Calculations with PBE in the unnamed plane-wave code gave elastic constant C44, elastic constant C33, elastic constant C11 and mean nearest-neighbour distance for 10 crystals that contain indium, as tabulated below.

```
crystal        structure  C44 (GPa)  C33 (GPa)  C11 (GPa)  mean nearest-neighbour distance (Å)
Mg3ZnIn2           P-62m          7       68.2      57.30                                3.020
AlGaIn2Sb4          P3m1         19       88.5      73.03                                2.756
In6BiSb5           P-4m2         24       51.9      63.34                                2.884
Al2InSbP2           P3m1         29      123.6     111.03                                2.450
Al4In4SbAs3P4        R3m         29      118.3     111.58                                2.465
In2SbP             P-4m2         30       68.0      82.41                                2.684
Y2Ga5In           I4/mmm         31      110.7     109.69                                3.065
MgAlInO4             R3m         70      252.4     240.16                                1.961
ScGaIn2O6          P-6m2         72      243.3     247.95                                2.057
InAlN2              R-3m        111      443.8     380.29                                2.158
```

Elastic constant C11 generally runs against mean nearest-neighbour distance: crystals whose mean nearest-neighbour distance is larger mostly have a lower elastic constant C11. Y2Ga5In and AlGaIn2Sb4 do not fit this pattern. Mean nearest-neighbour distance is larger for Y2Ga5In (3.065 Å against 2.756 Å), while its elastic constant C11 is higher (109.69 GPa against 73.03 GPa). The largest mean nearest-neighbour distance in the table belongs to Y2Ga5In at 3.065 Å, the smallest to MgAlInO4 at 1.961 Å.